The electron affinity, ionisation energy and minimum direct gap of sheets that contain selenium

None of the values in this table are measured. The electron affinity, ionisation energy and minimum direct gap of these 12 sheets that contain selenium come from HSE06+D3(BJ) calculations carried out in VASP. Keep in mind that the structures were not relaxed with the same method: the relaxation was done with PBE+D3(BJ).

| crystal | form | electron affinity (eV) | ionisation energy (eV) | minimum direct gap (eV) |
|---|---|---|---|---|
| As2Se3 | 3 layers | 4.56 | 5.31 | 0.75 |
| GeSn2Se6 | single layer | 5.34 | 6.34 | 1.00 |
| Bi2Se2S | parallel, Se over Bi | 4.92 | 6.00 | 1.11 |
| Sb2Te2Se | single layer | 4.14 | 5.12 | 1.26 |
| Sb2Se3 | 2 layers | 4.11 | 5.33 | 1.36 |
| InSe | 3 layers | 4.36 | 5.88 | 1.58 |
| Sb4Se3S3 | 2 layers | 4.00 | 5.48 | 1.66 |
| SnSeS | 2 layers | 5.09 | 6.57 | 1.69 |
| GaInSe2 | 2 layers | 4.27 | 6.07 | 1.84 |
| GaSe | 4 layers | 3.73 | 5.67 | 1.97 |
| GeAsSe | 3 layers | 3.74 | 6.09 | 2.43 |
| Al2SeS | single layer | 3.74 | 6.61 | 3.52 |

The largest minimum direct gap in the table belongs to Al2SeS, at 3.52 eV, and the smallest to As2Se3, at 0.75 eV. Compare electron affinity and minimum direct gap and you find that the larger the electron affinity, the smaller the minimum direct gap, in most but not all cases. SnSeS and Sb2Te2Se run against this: SnSeS has the larger electron affinity (5.09 eV against 4.14 eV), yet its minimum direct gap is larger (1.69 eV against 1.26 eV). A similar electron affinity does not mean a similar minimum direct gap. For GaSe the values are 3.73 eV and 1.97 eV, for Al2SeS they are 3.74 eV and 3.52 eV.